**Films with (110) faces: work function, mean nearest-neighbour distance and surface energy**

What follows is a table of 7 films with (110) faces. For each, the work function, mean nearest-neighbour distance and surface energy come from calculations with PBE, carried out in GPAW 26.7.0.

\begin{tabular}{lrrrrr}
\hline
crystal & crystal structure & film & work function (eV) & mean nearest-neighbour distance (Å) & surface energy (J/m²) \\
\hline
Fe(110) & bcc & 4.0 Å & 4.8 & 2.4351 & 2.442 \\
AlCo(110) & CsCl type & 12.1 Å & 4.9 & 2.4449 & 2.126 \\
WMoSi2Ge2(110) & C2/m & 6.1 Å & 4.9 & 2.5749 & 1.834 \\
Pd(110) & fcc & 7.0 Å & 4.8 & 2.7058 & 1.590 \\
Ta(110) & bcc & 4.7 Å & 4.6 & 2.7121 & 2.388 \\
LuPtBi(110) & half-Heusler & 9.4 Å & 3.7 & 2.8014 & 0.987 \\
YMg(110) & CsCl type & 8.1 Å & 3.6 & 3.2408 & 0.949 \\
\hline
\end{tabular}

The mean nearest-neighbour distance ranges from 2.4351 Å for Fe(110) up to 3.2408 Å for YMg(110). There is a general tendency in the table for a larger mean nearest-neighbour distance to go along with a smaller work function. The tendency does not hold everywhere. Compared with Fe(110), WMoSi2Ge2(110) has a larger mean nearest-neighbour distance (2.5749 Å against 2.4351 Å) but a larger work function (4.9 eV against 4.8 eV).